Maximum zone-centre phonon frequency without LO shift and longitudinal speed of sound, computed for crystals of space group Cmcm

Listed are 10 crystals of space group Cmcm. For each, maximum zone-centre phonon frequency without LO shift and longitudinal speed of sound were calculated with MACE-MPA-0, using MACE.

```
crystal,"max. phonon at Γ, no LO shift (cm⁻¹)",longitudinal speed of sound (km/s)
YTlGe,136.25,3.1
BaCaZr2O6,733.65,6.9
VCdO3,865.12,4.9
CoCu3,239.95,4.9
CaSeO4,838.95,5.2
V3Mo,285.78,6.0
ThFe2SiC,686.66,5.1
BaCaTi2O6,776.41,7.8
CeNO4,1249.26,4.6
YMgGe,272.76,5.1
```

The values of longitudinal speed of sound give no clear indication of maximum zone-centre phonon frequency without LO shift here. CaSeO4 and YMgGe have nearly the same longitudinal speed of sound (5.2 km/s and 5.1 km/s) but clearly different maximum zone-centre phonon frequency without LO shift (838.95 cm⁻¹ and 272.76 cm⁻¹).